In this round I calculated density and mean nearest-neighbour distance for 10 crystals of space group P-6m2 that contain antimony using the unnamed code with rVV10, and I list the values here. Mean atomic masses follow from the formulas alone. They are not output of the calculations. These results do not establish that all of the crystals can be made. Some of them exist so far only on paper.

| crystal | density (g/cm³) | mean nearest-neighbour distance (Å) | mean atomic mass (u) |
|---|---|---|---|
| WMoSb2Cl2 | 7.468 | 2.716 | 99.0 |
| ReSbBr | 9.225 | 2.752 | 129.3 |
| B5SbN6 | 2.937 | 1.645 | 21.7 |
| YPbSbI2 | 4.401 | 3.206 | 134.3 |
| AlBSb2 | 3.902 | 2.429 | 70.3 |
| TaSbS4 | 5.466 | 2.602 | 71.8 |
| B3SbN4 | 3.747 | 1.740 | 26.3 |
| VSbS4 | 3.990 | 2.555 | 50.2 |
| ScPbSbBr2 | 4.138 | 3.011 | 106.7 |
| NbSbTe4 | 6.482 | 2.970 | 120.8 |

Broadly, a crystal with a larger mean nearest-neighbour distance also has a higher mean atomic mass in these results. The trend does not hold for ScPbSbBr2 and ReSbBr. Although the mean nearest-neighbour distance of ScPbSbBr2 is larger (3.011 Å compared with 2.752 Å), its mean atomic mass of 106.7 u is lower than the 129.3 u of ReSbBr.